# Crystals that contain magnesium: calculated band gaps

The following values of band gaps were obtained from r2SCAN+rVV10 calculations in VASP for 9 crystals that contain magnesium. Before these calculations, the structures were relaxed with PBEsol. The mean atomic mass is not a result of the calculations, but follows directly from the formula.

```json
[
  {"crystal": "Mg2Bi (Amm2)", "band gap (eV)": 0.00, "mean atomic mass (u)": 85.86},
  {"crystal": "MgSc2ZrO6 (P4/mmm)", "band gap (eV)": 0.00, "mean atomic mass (u)": 30.14},
  {"crystal": "Y2MgSb2 (P4/mbm)", "band gap (eV)": 0.00, "mean atomic mass (u)": 89.13},
  {"crystal": "Mg2HfO4 (Imma)", "band gap (eV)": 4.83, "mean atomic mass (u)": 41.59},
  {"crystal": "MgCuP (Pnma)", "band gap (eV)": 0.23, "mean atomic mass (u)": 39.61},
  {"crystal": "MgCd2HgTe4 (Cm)", "band gap (eV)": 1.16, "mean atomic mass (u)": 120.01},
  {"crystal": "MgCd2Te3 (Imm2)", "band gap (eV)": 1.79, "mean atomic mass (u)": 105.32},
  {"crystal": "Mg2PCl (P-6m2)", "band gap (eV)": 1.64, "mean atomic mass (u)": 28.76},
  {"crystal": "MgCdSe2 (R-3m)", "band gap (eV)": 1.14, "mean atomic mass (u)": 73.66}
]
```

There is no clear tendency linking the band gap to the mean atomic mass here.